# Table of gap between filled and empty levels and maximum atomic spin moment for point defects in crystals that contain oxygen

The table below lists the gap between filled and empty levels and maximum atomic spin moment of 9 point defects in crystals that contain oxygen, as calculated with PBE in VASP. Prior to these calculations, r2SCAN had been used to relax the crystal structures.

```
crystal,crystal structure,defect,gap between filled and empty levels (eV),max. spin moment of an atom (μB)
BPO4,I-4,"Si-doped, cell of 30 atoms",0.00,0.169
TiO2,Pbcn,12.5% Ga,0.00,0.180
Nb2O5,C2/m,12.5% Ru,0.24,1.724
CsPH2O4,P2_1,25% Sn,0.00,0.167
TeO2,P4_12_12,"F interstitial, cell of 25 atoms",0.00,0.206
YAlO3,R32,"Ge-doped, cell of 40 atoms",0.24,0.310
CaSeO4,I4_1/a,"F-doped, cell of 24 atoms",0.53,0.220
Ba3SrMo4O16,P1,"Mo vacancy (site 3 of 4), cell of 23 atoms",0.88,0.729
TiZnO3,R-3,"Sb-doped, cell of 40 atoms",0.05,0.188
```

The table showed a tendency for the gap between filled and empty levels to be larger in crystals where the maximum atomic spin moment was larger. One exception was Nb2O5 with 12.5% Ru, whose maximum atomic spin moment of 1.724 μB was larger than the 0.220 μB of F-doped CaSeO4, while its gap between filled and empty levels, 0.24 eV, was smaller than that of F-doped CaSeO4, 0.53 eV. The maximum atomic spin moment ranged from 0.167 μB for CsPH2O4 with 25% Sn to 1.724 μB for Nb2O5 with 12.5% Ru.